**Calculated bulk modulus, mean nearest-neighbour distance and shear modulus for crystals of four elements**

None of the numbers in this table were measured. They are the bulk modulus, mean nearest-neighbour distance and shear modulus of 12 crystals of four elements, computed with PBEsol in the unnamed plane-wave code.

```
crystal      structure  bulk modulus (GPa)  mean nearest-neighbour distance (Å)  shear modulus (GPa)
Ta2Nb2VN5        P-6m2               346.0                               2.1767                  240
Ta2WMoC4          Pmm2               345.9                               2.2073                  198
Al3Ga2InN6          Cm               183.8                               1.9229                   99
Si4GeSn2C5          Cm               153.1                               1.9627                   93
Mg2GeSnN4           Pc               138.9                               1.9666                   70
Al2GaB2As5        Imm2                90.4                               2.2810                   55
InBAsP             R3m                82.6                               2.1411                   46
CsY2CuS4          Cmcm                59.4                               2.5861                   34
Mg4ZrGeO8          I-4                94.2                               1.8856                   28
ZnCdC2N4         P-3m1               108.4                               1.4901                   25
In3AgAs2Se2      P-4m2                54.5                               2.6176                   19
Ag2AsO3F          C2/c                47.2                               1.8837                    8
```

The mean nearest-neighbour distance ranges from 1.4901 Å for ZnCdC2N4 up to 2.6176 Å for In3AgAs2Se2. Knowing the mean nearest-neighbour distance of a crystal here tells us little about its shear modulus. Compare Ta2Nb2VN5 and InBAsP. Their mean nearest-neighbour distance hardly differs, at 2.1767 Å and 2.1411 Å, while their shear modulus is clearly apart, at 240 GPa and 46 GPa.

Whether every crystal listed here can actually be made is a question these calculations do not answer, and some of them have so far existed only in theory.